Each row of the table is one of 14 crystals that contain zinc. The columns give the mean nearest-neighbour distance, band gap and density. All entries were obtained with PBE in VASP 6.6.1.

| crystal | mean nearest-neighbour distance (Å) | band gap (eV) | density (g/cm³) |
|---|---|---|---|
| Y2ZnHg (Heusler) | 3.171 | 0.000 | 7.503 |
| MgZnAg6 (P4/mmm) | 2.890 | 0.000 | 8.739 |
| Zn5Sn7 (I4mm) | 2.783 | 0.000 | 6.676 |
| CdZnS2 (P4/mmm) | 2.664 | 0.000 | 5.307 |
| Zn2Ga2Au (Ccc2) | 2.650 | 0.000 | 8.506 |
| ZnPt5As (P4/mmm) | 2.621 | 0.000 | 16.470 |
| Zn2CdAsP (P4mm) | 2.541 | 0.000 | 5.380 |
| ZnSn3O4 (Pm-3m) | 2.487 | 0.000 | 6.553 |
| CeYZn2Cu2P4 (Pm) | 2.486 | 0.000 | 5.541 |
| ZnBeTeS (R3m) | 2.358 | 0.907 | 4.471 |
| ZnF2 (P4_2/mnm) | 2.067 | 3.440 | 4.673 |
| Mg5ZnO6 (P-4m2) | 1.986 | 2.421 | 2.628 |
| Zn2GeO3 (C2) | 1.936 | 1.977 | 5.433 |
| Sr2ZnB2O6 (C2/m) | 1.676 | 3.667 | 4.539 |

ZnPt5As has the highest density of the table, 16.470 g/cm³. Mg5ZnO6 has the lowest, 2.628 g/cm³. The table shows a tendency. A higher density usually comes with a smaller band gap. ZnF2 does not fit this pattern when set beside ZnBeTeS. Its density is higher, 4.673 g/cm³ against 4.471 g/cm³. Its band gap is larger, 3.440 eV against 0.907 eV. A similar density does not imply a similar band gap. Zn2CdAsP has 5.380 g/cm³ and Zn2GeO3 has 5.433 g/cm³. The band gaps are 0.000 eV and 1.977 eV.

Band gaps calculated with PBE are usually smaller than measured ones. Measured volumes are usually slightly smaller than those from PBE. The calculated densities are correspondingly slightly low. The results do not establish that all of these crystals can be made. Several may exist only on paper.